Calculated values of maximum shift of a host atom, outward shift of the neighbours and defect formation energy for 14 point defects in crystals that contain germanium follow. Method: PBE. Program: unnamed code.

```
crystal       crystal structure                                                           defect  max. shift of a host atom (Å)  mean outward shift of neighbours (Å)  defect formation energy (eV)
GeSn2C                      R3m                                     Ge vacancy, cell of 27 atoms                          0.438                                  -0.4                         -0.47
VWSi2Ge2                   Amm2                                V-on-W antisite, cell of 36 atoms                          0.041                                   0.0                         -0.38
Zn3Ag3Ge2                  Pmm2                       Zn vacancy (site 2 of 2), cell of 31 atoms                          0.253                                  -0.1                          0.07
SiGe11                       Cm              Si-on-Ge antisite (site 11 of 11), cell of 24 atoms                          0.047                                   0.0                          0.08
ZrSi2Ge2SnN8                 Pm                Zr-on-Si antisite (site 2 of 2), cell of 28 atoms                          0.418                                   0.2                          0.15
SiGe2Sn3N8                   Pm                Sn-on-Ge antisite (site 1 of 2), cell of 28 atoms                          0.169                                   0.1                          0.62
Ni2SiGe                  P2_1/m                              Ni-on-Ge antisite, cell of 32 atoms                          0.195                                   0.0                          1.13
Ge2Sn3                     R-3m                      Sn vacancy (next to 4 Sn), cell of 29 atoms                          0.643                                  -0.5                          1.23
Zn2GeSnO6                    R3                Ge-on-Zn antisite (site 2 of 2), cell of 40 atoms                          0.132                                   0.1                          2.03
W2MoSi4Ge2                 Imm2  Si vacancy (next to 4 Ge, 1 Mo, 1 Si and 4 W), cell of 26 atoms                          0.172                                   0.0                          2.07
Ti3WSi3Ge                    Pm  Si vacancy (next to 4 Ge, 2 Si, 4 Ti and 2 W), cell of 31 atoms                          0.249                                  -0.1                          2.44
Si5Ge4Sn                   Imm2             Ge vacancy (next to 2 Ge and 2 Si), cell of 49 atoms                          0.567                                  -0.4                          2.79
Pt4SiGe                    Cmmm                              Pt-on-Si antisite, cell of 24 atoms                          0.336                                   0.1                          3.07
Si3Ge2SnN8                   Pm                       Ge vacancy (site 1 of 2), cell of 27 atoms                          0.205                                  -0.1                          8.16
```

Of these crystals, the Ge vacancy in Si3Ge2SnN8 has the highest defect formation energy, at 8.16 eV, and the Ge vacancy in GeSn2C the lowest defect formation energy, at -0.47 eV. Across these crystals, defect formation energy and maximum shift of a host atom vary without a clear connection.

The energies given are for neutral defects, taking the pure elements as the source and sink of exchanged atoms.